Calculated ionisation energy, electron affinity and minimum direct gap of films that contain indium

The values in the table are not measured but calculated: ionisation energy, electron affinity and minimum direct gap for 9 films that contain indium, obtained with WC in PySCF. The atomic positions and cell shapes come from an earlier relaxation with PBE.

| crystal | crystal structure | film | ionisation energy (eV) | electron affinity (eV) | minimum direct gap (eV) |
|---|---|---|---|---|---|
| In3SbP2(110) | – | 13 Å, Sb at the surface | 4.3 | 3.973 | 0.32 |
| InSb(10-10) | wurtzite | 16.2 Å | 4.5 | 4.184 | 0.27 |
| InAs(110) | zinc blende | 13.1 Å | 4.9 | 4.412 | 0.45 |
| InBP2(11-20) | P3m1 | 7.3 Å | 4.9 | 4.318 | 0.98 |
| AlInSbP(11-20) | P3m1 | 8.5 Å | 4.9 | 4.038 | 1.26 |
| Al2In2SbP3(11-20) | – | 8 Å, Sb at the surface | 5.1 | 3.828 | 1.38 |
| InP(11-20) | wurtzite | 8.4 Å | 5.4 | 4.007 | 1.43 |
| AlInP2(11-20) | R3m | 8.1 Å | 5.7 | 4.245 | 1.76 |
| In2S3(10-11) | R-3c | 8.2 Å | 6.7 | 5.351 | 1.40 |

Of the crystals in the table, AlInP2(11-20) has the largest minimum direct gap, 1.76 eV, and InSb(10-10) the smallest, 0.27 eV. As a rule, the minimum direct gap and the ionisation energy rise together here, although the rule need not hold for every pair.

Check In3SbP2(110) and InSb(10-10) for yourself. In3SbP2(110) has the larger minimum direct gap (0.32 eV, against 0.27 eV for InSb(10-10)), yet its ionisation energy (4.3 eV) is lower than that of InSb(10-10) (4.5 eV). The minimum direct gap is 1.38 eV for Al2In2SbP3(11-20) and 1.40 eV for In2S3(10-11), nearly the same. The ionisation energy, however, is 5.1 eV for the first and 6.7 eV for the second. Averaged over the 3 crystals that contain aluminium, the minimum direct gap is 1.47 eV, against 0.81 eV for the remaining crystals.